Computed minimum direct gap and volume per atom for crystals that contain lanthanum

The table below lists the minimum direct gap and volume per atom of 11 crystals that contain lanthanum, as calculated with PBEsol in VASP 6.6.1.

| crystal | minimum direct gap (eV) | volume per atom (Å³) |
|---|---|---|
| BaLaBiCl8 (C2) | 3.134 | 25.7 |
| LaNiBi (half-Heusler) | 0.811 | 24.2 |
| Ba2LaSbO6 (Fm-3m) | 4.143 | 16.0 |
| La5YO9 (P3m1) | 3.768 | 15.5 |
| LaGaAu2O4 (C2/m) | 1.106 | 15.4 |
| KLaZr2O6 (Pmm2) | 3.433 | 14.0 |
| LaTa3O9 (C2/m) | 2.436 | 14.0 |
| NaLaHf2O6 (Pmm2) | 3.855 | 13.5 |
| NaLaZr2O6 (I-42m) | 3.780 | 13.4 |
| NaLaAu4O8 (I-4) | 1.632 | 13.4 |
| KLaZrTiO6 (F-43m) | 2.280 | 12.8 |

At 4.143 eV, the minimum direct gap of Ba2LaSbO6 is the largest in this set. That of LaNiBi, at 0.811 eV, is the smallest. No clear relation between minimum direct gap and volume per atom is apparent in this table.